The mean nearest-neighbour distance and band gap of 10 sheets that contain bismuth were calculated with PBE. The program was GPAW. The results are in the table.

| crystal | mean nearest-neighbour distance (Å) | band gap (eV) |
|---|---|---|
| LiBiBr4 | 2.842 | 2.487 |
| Sc3BiTe4Se2 | 2.836 | 0.744 |
| BiSbBr6 | 2.855 | 2.552 |
| SnBiSbS4 | 2.790 | 0.676 |
| Bi2SbAsTe3S3 | 2.729 | 0.767 |
| GeSnBi4Se8 | 2.847 | 0.000 |
| AlBi2SbTe6 | 2.928 | 0.685 |
| ScBi2SbTe6 | 2.977 | 0.907 |
| Bi2I3Br2Cl | 2.922 | 2.706 |
| BiSb3Te2S4 | 2.705 | 1.073 |

Of all the crystals, Bi2I3Br2Cl has the largest band gap. It is 2.706 eV. At the other end stands GeSnBi4Se8, with 0.000 eV. Is the band gap related to the mean nearest-neighbour distance here? The table shows no clear link. On average, the band gap is 2.582 eV for the crystals that contain bromine, of which there are 3. It is 0.693 eV for the rest.